**Results for crystals that contain indium: band gaps**

For 8 crystals that contain indium we calculated the band gaps with PBE+D3 in SIESTA 5.4.2, and the results are in the table below. The structures used here come from an earlier relaxation with r2SCAN. Keep in mind that the mean atomic mass is worked out from the formula alone.

| crystal | structure | mean atomic mass (u) | band gap (eV) |
|---|---|---|---|
| AlGa2In3Sb6 | Cm | 103.5 | 0.000 |
| Cs2InAgBr6 | Fm-3m | 96.8 | 0.300 |
| In2SeS | Pmn2_1 | 85.2 | 1.243 |
| In8AsP7 | Cm | 75.6 | 0.578 |
| AlGa2In3P6 | Cm | 58.1 | 1.227 |
| Al3Ga2In3As2P6 | P1 | 56.3 | 1.185 |
| Ga5InN6 | P3m1 | 45.6 | 0.912 |
| Al5Ga2InAs2P6 | P1 | 45.3 | 1.517 |

On the whole, the band gap and the mean atomic mass move in opposite directions: a larger band gap tends to come with a lower mean atomic mass. In2SeS and Ga5InN6 do not follow this. The band gap of In2SeS is larger (1.243 eV versus 0.912 eV), but its mean atomic mass of 85.2 u is higher than the 45.6 u of Ga5InN6.